Calculated volume per atom and density of crystals with the zinc-blende structure that contain nitrogen

Scope: 11 crystals with the zinc-blende structure that contain nitrogen. Quantities: volume per atom and density. Method: PET-OMAD-S, run in UPET 0.3.1. The column for mean atomic mass follows directly from each formula and involves no calculation of the crystal.

```
crystal  volume per atom (Å³)  density (g/cm³)  mean atomic mass (u)
WN                     12.354            13.30                 98.92
HfN                    14.373            11.12                 96.25
MoN                    12.174             7.50                 54.98
InN                    15.538             6.88                 64.41
NbN                    13.139             6.76                 53.46
CoN                     9.219             6.57                 36.47
ZnN                    11.485             5.74                 39.69
VN                     10.500             5.14                 32.47
TiN                    11.766             4.37                 30.94
BN                      5.854             3.52                 12.41
ScN                    14.165             3.46                 29.48
```

WN has the highest density in the table, 13.30 g/cm³, and ScN the lowest, 3.46 g/cm³. Sorting by density shows a tendency: a higher density is usually paired with a higher mean atomic mass. Compare MoN and InN. The density is 7.50 g/cm³ for MoN and 6.88 g/cm³ for InN, and the mean atomic mass is 54.98 u for MoN and 64.41 u for InN. The crystal with the higher density thus has the lower mean atomic mass, against the tendency. Volume per atom: 15.538 Å³ for InN, 12.174 Å³ for MoN. This explains why InN is less dense than MoN despite its heavier atoms, as density equals mean atomic mass over volume per atom.